For each of 9 crystals that contain gallium, the file records the volume per atom, transverse speed of sound and shear modulus as calculated with MACE-MPA-0 using MACE.

| crystal | structure | volume per atom (Å³) | transverse speed of sound (km/s) | shear modulus (GPa) |
|---|---|---|---|---|
| Sc5Ga2N7 | C2/m | 10.96 | 4.8 | 117.6 |
| AlGa2N3 | P3m1 | 11.35 | 4.4 | 100.5 |
| ScGa5N6 | R3 | 12.01 | 3.9 | 84.2 |
| Y2ScGaN4 | R3m | 12.64 | 3.8 | 81.2 |
| GaIn3P4 | Pmm2 | 25.23 | 2.7 | 31.2 |
| Ga2In4As3P3 | Cm | 26.12 | 2.4 | 27.2 |
| AlGaSe3 | R32 | 21.55 | 2.1 | 23.1 |
| Hf4AlGaPt2 | Pmmm | 18.29 | 1.9 | 47.9 |
| Ba6AlGaO10 | I-42m | 17.91 | 1.9 | 19.1 |

Crystals with a higher transverse speed of sound generally also have a higher shear modulus, although the pattern is not without exceptions. One counter-example is Ga2In4As3P3, whose transverse speed of sound of 2.4 km/s is higher than the 1.9 km/s of Hf4AlGaPt2. Even so, its shear modulus is lower, at 27.2 GPa compared with 47.9 GPa. Of the crystals in the table, 4 contain nitrogen. Their mean transverse speed of sound is 4.2 km/s, whereas the others average 2.2 km/s.